### Calculated densities for crystals that contain rhenium

Calculated values only: densities of 13 crystals that contain rhenium, obtained with GPAW 26.7.0 at the PBE level. Mean atomic masses come from the formulas, not from the calculations.

```
crystal                    mean atomic mass (u)  density (g/cm³)
CsReS4 (I4_1/amd)                            75             3.39
K2ReI3Cl3 (Fmm2)                             83             3.87
NaReO4 (I4_1/a)                              46             5.07
Re2MoO9 (Cmmm)                               51             5.69
ReWO6 (P4/mmm)                               58             7.06
BaReO3 (cubic perovskite)                    74             9.31
CoReP (Pnma)                                 92            12.78
Ru3Re (P6_3/mmc)                            122            14.54
ReMo (Cmm2)                                 141            15.24
TiTaRe2 (P2/m)                              150            15.78
TaVRe2 (P2/m)                               151            16.38
RuRe (P-3m1)                                144            16.64
Ta2RuRe (Heusler)                           162            16.64
```

Broadly, where the density is higher, the mean atomic mass is higher too. Not every pair fits. Re2MoO9 has 5.69 g/cm³ for the density and CsReS4 has 3.39 g/cm³, but the mean atomic mass of Re2MoO9 (51 u) is lower than that of CsReS4 (75 u). CsReS4 is less dense than Re2MoO9 although its atoms are heavier. They take up more room: 36.51 Å³ per atom against 14.88 Å³. Since density is mean atomic mass over volume per atom, that accounts for it. A further exception: ReWO6 has the higher density (7.06 g/cm³ against 3.87 g/cm³ for K2ReI3Cl3), but its mean atomic mass (58 u) is lower than the 83 u of K2ReI3Cl3. Density is mean atomic mass over volume per atom. For K2ReI3Cl3 the atoms are heavier, but the volume per atom is 35.83 Å³ against 13.71 Å³ for ReWO6. This larger volume makes K2ReI3Cl3 the less dense crystal. The 3 crystals that contain tantalum have a mean density of 16.27 g/cm³. The others average 9.36 g/cm³.

Measured volumes are usually slightly smaller than those from PBE. Densities from it are thus slightly too low.